Crystals of three elements: effective hole mass, Poisson's ratio and minimum optical phonon frequency

Calculated values of effective hole mass, Poisson's ratio and minimum optical phonon frequency for 10 crystals of three elements follow. Method: r2SCAN+rVV10, program: unnamed code.

```
crystal          hole mass (mₑ)  Poisson's ratio  min. optical phonon at Γ (cm⁻¹)
Zr2SeS3 (P3m1)             0.34           0.2220                               28
YSc2N3 (P-3m1)             0.36           0.1970                              152
CdCoSe2 (P-4m2)            0.38           0.2928                               61
SiSnS4 (P-4m2)             1.05           0.2671                               42
CdPbI4 (R-3m)              1.07           0.2995                               16
TiSiS4 (P-4m2)             1.08           0.2611                               41
NbAlO4 (Pbcn)              1.47           0.2918                               96
MgSn3O4 (Cm)               1.69           0.2849                               30
PbSeO3 (P2_1/m)            2.27           0.3236                               54
ScTaO4 (Pnc2)              2.77           0.3161                              139
```

Where the Poisson's ratio is higher, the effective hole mass is usually larger too. CdCoSe2 and TiSiS4 go against this: CdCoSe2 has the higher Poisson's ratio (0.2928 against 0.2611), yet its effective hole mass is smaller, 0.38 mₑ against 1.08 mₑ. CdPbI4 is another exception. Its Poisson's ratio is higher than that of MgSn3O4 (0.2995 against 0.2849), yet its effective hole mass is smaller than that of MgSn3O4 (1.07 mₑ against 1.69 mₑ). Similar Poisson's ratio does not mean similar effective hole mass: CdCoSe2 and NbAlO4 have 0.2928 and 0.2918, yet 0.38 mₑ and 1.47 mₑ.